## Table of volume per atom, density and band gap for crystals that contain yttrium

In the table, 10 crystals that contain yttrium are given with their volume per atom, density and band gap, which were obtained from PBEsol calculations in VASP. The mean atomic mass is not a calculated result but follows from the formula.

```
crystal  structure  volume per atom (Å³)  density (g/cm³)  band gap (eV)  mean atomic mass (u)
Y3Te2Se      P-3m1                  26.4              6.3            0.0                100.15
NaY      CsCl type                  31.0              3.0            0.0                 55.95
YB       rock salt                  18.5              4.5            0.0                 49.86
YFeS2         I222                  21.7              4.0            0.0                 52.22
KYSe2       P4/mmm                  26.5              4.5            0.1                 71.49
YN       rock salt                  14.3              6.0            0.1                 51.46
YCuCl4      P4/mmm                  21.5              3.8            0.8                 49.04
YCuCl4         I-4                  21.8              3.7            2.0                 49.04
Y2Ti2O7      Fd-3m                  11.5              5.1            2.8                 35.05
YScO3     P6_3/mmc                  13.3              4.5            3.2                 36.37
```

A tendency can be seen for the mean atomic mass to be lower in crystals whose band gap is larger. An exception is found for KYSe2 and YB: the band gap of KYSe2 is larger (0.1 eV against 0.0 eV), yet its mean atomic mass is higher (71.49 u against 49.86 u).